Calculated values of the mean nearest-neighbour distance, maximum atomic spin moment and work function are reported here for 13 films with (001) faces. All calculations used LDA as implemented in VASP 6.6.1.

| crystal | crystal structure | film | mean nearest-neighbour distance (Å) | max. spin moment of an atom (μB) | work function (eV) |
|---|---|---|---|---|---|
| GdN(001) | – | 12 Å, Gd at the surface | 2.353 | 6.810 | 3.1 |
| Gd3Y2N5(001) | – | 12 Å, Y at the surface | 2.343 | 6.808 | 3.3 |
| GdSb(001) | – | 9 Å, Gd at the surface | 3.021 | 6.781 | 4.1 |
| GdY2Sb3(001) | – | 9 Å, Y at the surface | 3.006 | 6.778 | 4.2 |
| GdLu2Sb3(001) | – | 9 Å, Lu at the surface | 2.978 | 6.773 | 4.3 |
| MnSe(001) | – | 10 Å, Mn at the surface | 2.482 | 3.742 | 4.4 |
| Fe(001) | bcc | 13.8 Å | 2.357 | 2.495 | 4.4 |
| MnNi2Cu(001) | – | 8 Å, Mn at the surface | 2.378 | 3.071 | 4.4 |
| MnZnSe2(001) | – | 10 Å, Zn at the surface | 2.546 | 3.661 | 4.5 |
| FeNi2Cu(001) | – | 8 Å, Fe at the surface | 2.359 | 2.708 | 4.6 |
| Co3Cu2(001) | Immm | 18.2 Å | 2.370 | 1.638 | 4.6 |
| MnSi(001) | P2_13 | 8.9 Å | 2.292 | 2.396 | 4.6 |
| Ni2CuAg(001) | – | 8 Å, Ag at the surface | 2.407 | 0.281 | 4.7 |

The maximum atomic spin moment ranges from 0.281 μB for Ni2CuAg(001) to 6.810 μB for GdN(001). Crystals with a larger work function tend to have a smaller maximum atomic spin moment. The tendency does not hold for MnZnSe2(001) and Fe(001). Although MnZnSe2(001) has a larger work function (4.5 eV, against 4.4 eV for Fe(001)), its maximum atomic spin moment of 3.661 μB is larger than the 2.495 μB of Fe(001). The 5 crystals that contain gadolinium have a mean maximum atomic spin moment of 6.790 μB, compared with 2.499 μB for the rest.